For each of 12 crystals that contain palladium, the mean nearest-neighbour distance, c-axis product of resistivity and mean free path, density and formation energy were calculated with PBE using VASP 6.6.1 and are given in the table below.

\begin{tabular}{lrrrr}
\hline
crystal & mean nearest-neighbour distance (Å) & c-axis product of resistivity and mean free path (×10⁻¹⁶ Ω m²) & density (g/cm³) & formation energy (eV/atom) \\
\hline
Li2PdH2 (I4/mmm) & 1.7946 & 393.9 & 4.1 & -0.4347 \\
NiPdSi (P3m1) & 2.3425 & 11.0 & 8.0 & -0.4746 \\
In3Pd2 (P-3m1) & 2.7864 & 20.0 & 8.9 & -0.4584 \\
TiPd2 (I4/mmm) & 2.6887 & 21.7 & 9.3 & -0.6173 \\
CoCuPd (P3m1) & 2.5642 & 9.2 & 9.8 & 0.0923 \\
CoNiPd (P3m1) & 2.5078 & 9.4 & 9.8 & 0.0714 \\
NbPd3 (I4/mmm) & 2.7792 & 19.4 & 11.0 & -0.4335 \\
LuPd2 (I4/mmm) & 2.9018 & 10.6 & 11.5 & -0.7801 \\
Fe2PdPt (P4/mmm) & 2.6896 & 12.0 & 12.3 & -0.1471 \\
CoNiPdPt (P4mm) & 2.6417 & 9.8 & 13.0 & -0.0342 \\
Ni2PdPt (P4/mmm) & 2.6328 & 6.7 & 13.1 & -0.0378 \\
Ni2PdPt (I4/mmm) & 2.6349 & 6.7 & 13.1 & -0.0420 \\
\hline
\end{tabular}

The density and the c-axis product of resistivity and mean free path tend to move in opposite directions. Where the density is higher, the c-axis product of resistivity and mean free path is mostly smaller. One exception is Fe2PdPt against CoCuPd: Fe2PdPt has the higher density (12.3 g/cm³ against 9.8 g/cm³), yet its c-axis product of resistivity and mean free path is larger (12.0 ×10⁻¹⁶ Ω m² against 9.2 ×10⁻¹⁶ Ω m²). Likewise, TiPd2 and NiPdSi do not follow the tendency: although the density of TiPd2 (9.3 g/cm³) is higher than that of NiPdSi (8.0 g/cm³), the c-axis product of resistivity and mean free path of TiPd2 (21.7 ×10⁻¹⁶ Ω m²) is larger than that of NiPdSi (11.0 ×10⁻¹⁶ Ω m²).